Survey of band gap and effective electron mass across crystals of three elements

This table reports calculated band gap and effective electron mass for 7 crystals of three elements. All values come from AM05 calculations performed in SIESTA 5.4.2. The geometries were taken from an earlier relaxation with r2SCAN.

```
crystal,structure,band gap (eV),electron mass (mₑ)
WSnO4,P2_13,3.6,4.01
HfTiO4,Pmc2_1,2.7,1.51
Sr3SeS2,P-3m1,2.4,0.38
TaSbO5,I4mm,1.8,0.94
ZnSiCl6,P3,1.8,1.41
Mg2Zn3O5,Cm,1.7,0.25
In2Ge3O6,I4/mmm,0.6,0.50
```

- The effective electron mass ranges from 0.25 mₑ for Mg2Zn3O5 to 4.01 mₑ for WSnO4.
- On the whole, a larger band gap is accompanied by a larger effective electron mass.
- Sr3SeS2 and TaSbO5 go against this tendency. Sr3SeS2 has the larger band gap of the two (2.4 eV against 1.8 eV). Yet its effective electron mass is smaller: 0.38 mₑ against 0.94 mₑ.

Band gaps calculated with AM05 are usually smaller than measured ones.